Below you'll find volume per atom, density of states near the Fermi level and formation energy for 9 crystals that contain selenium. These are calculated values. I used SIESTA with LDA. The mean atomic mass only depends on the formula. It isn't one of the calculated values.

```
crystal     structure  volume per atom (Å³)  DOS within 0.2 eV of the Fermi level (states/eV per atom)  formation energy (eV/atom)  mean atomic mass (u)
TiNbSeS3         P3m1                  18.6                                                       0.51                     −1.3600                    53
TiSe        NiAs type                  16.5                                                       0.60                     −1.2304                    63
NbSe2F         P4/mmm                  24.4                                                       0.38                     −1.2506                    67
GaSe           I4/mmm                  19.9                                                       0.23                     −0.4297                    74
Ga2GeSe4         R-3m                  21.5                                                       0.18                     −0.4138                    75
Ga2TeSe2          R3m                  22.4                                                       0.31                     −0.3700                    85
GaGe2BiSe5       P3m1                  23.2                                                       0.32                     −0.3201                    91
TaSnSe4         P-6m2                  22.3                                                       0.51                     −0.4145                   103
Bi3Se4           R-3m                  27.9                                                       0.39                     −0.3299                   135
```

If you sort by volume per atom, the mean atomic mass mostly rises along with it. A larger volume per atom tends to mean a higher mean atomic mass. The trend breaks for NbSe2F and TaSnSe4. Their volumes per atom are 24.4 Å³ and 22.3 Å³, their mean atomic masses 67 u and 103 u. So NbSe2F has the larger volume per atom but a lower mean atomic mass. Measured volumes are usually a little larger than those from LDA. So the densities here are likely a little high.